### Computed mean nearest-neighbour distance, surface energy, work function and density of states near the Fermi level for films that contain aluminium

Using PBEsol as implemented in the unnamed plane-wave code, we obtain the mean nearest-neighbour distance, surface energy, work function and density of states near the Fermi level of 14 films that contain aluminium, shown in the table.

| crystal | crystal structure | film | mean nearest-neighbour distance (Å) | surface energy (J/m²) | work function (eV) | DOS within 0.2 eV of the Fermi level (states/eV per atom) |
|---|---|---|---|---|---|---|
| TaAlCo2(110) | Heusler | 4.2 Å | 2.397 | 2.397 | 4.53 | 1.105 |
| Ti6Al5Ga(001) | C2/m | 17.8 Å | 2.770 | 1.845 | 4.11 | 0.932 |
| Al2Co3Cu3(10-10) | R-3m | 5.8 Å | 2.355 | 2.269 | 4.53 | 0.928 |
| Sc3AlCu2(101) | P4/mmm | 12.3 Å | 2.710 | 1.742 | 3.63 | 0.892 |
| AlGaFe3(10-11) | R-3m | 8.3 Å | 2.384 | 2.081 | 4.38 | 0.843 |
| V3Al2WC2(11-20) | P3m1 | 5.8 Å | 2.128 | 3.107 | 4.01 | 0.759 |
| Al6CoNiRu4(010) | Cmmm | 18.5 Å | 2.513 | 2.472 | 4.87 | 0.641 |
| TiAlCu2(110) | Heusler | 8.4 Å | 2.544 | 1.996 | 4.60 | 0.629 |
| Sc2AlSi2(100) | P4/mbm | 16.4 Å | 2.538 | 1.648 | 3.58 | 0.468 |
| TaNbAl6(010) | C2/m | 9.6 Å | 2.688 | 2.179 | 4.43 | 0.443 |
| AlB2AsP2(11-20) | P3m1 | 5.0 Å | 2.039 | 0.979 | 5.30 | 0.384 |
| Al2Cu(010) | Cmcm | 17.5 Å | 2.637 | 1.279 | 4.46 | 0.349 |
| AlAu2(001) | I4/mmm | 17.4 Å | 2.717 | 1.500 | 4.96 | 0.265 |
| AlGa4Bi5(100) | Imm2 | 6.7 Å | 2.739 | 0.433 | 4.35 | 0.161 |

V3Al2WC2(11-20) has the highest surface energy in the table (3.107 J/m²), and AlGa4Bi5(100) has the lowest surface energy (0.433 J/m²). The surface energy mostly increases along with the density of states near the Fermi level: a higher density of states near the Fermi level usually comes with a higher surface energy. Ti6Al5Ga(001) departs from this trend: its density of states near the Fermi level is higher than that of Al6CoNiRu4(010) (0.932 states/eV per atom against 0.641 states/eV per atom), yet its surface energy is lower (1.845 J/m² against 2.472 J/m²). The mean surface energy is 2.379 J/m² among the 3 crystals that contain cobalt and 1.708 J/m² among the others.